I ran 6 crystals of space group Fd-3m through the unnamed plane-wave code at the PBEsol level. The table gives their lattice parameter a, phonon-limited resistivity at 300 K, density and electron–phonon coupling constant.

| crystal | a (Å) | resistivity from phonons at 300 K (μΩ cm) | density (g/cm³) | electron–phonon coupling λ |
|---|---|---|---|---|
| Zr2C | 9.331 | 16 | 6.359 | 0.1 |
| VW | 6.121 | 7 | 13.603 | 0.4 |
| TiW | 6.308 | 20 | 12.266 | 0.9 |
| Ti2C | 8.549 | 20 | 4.582 | 0.1 |
| LiAl | 6.320 | 35 | 1.785 | 0.3 |
| WMo | 6.286 | 6 | 14.966 | 0.3 |

For LiAl the lattice parameter a is 6.320 Å, for TiW it is 6.308 Å, so nearly the same. The electron–phonon coupling constant is 0.3 for LiAl but 0.9 for TiW. Lattice parameter a and electron–phonon coupling constant tend to go opposite ways. Where the lattice parameter a is larger, the electron–phonon coupling constant is usually smaller. It doesn't hold for every pair. TiW has a lattice parameter a of 6.308 Å and VW one of 6.121 Å. Still, the electron–phonon coupling constant of TiW (0.9) is larger than that of VW (0.4). The 3 crystals that contain tungsten have a mean electron–phonon coupling constant of 0.5. The others average 0.2.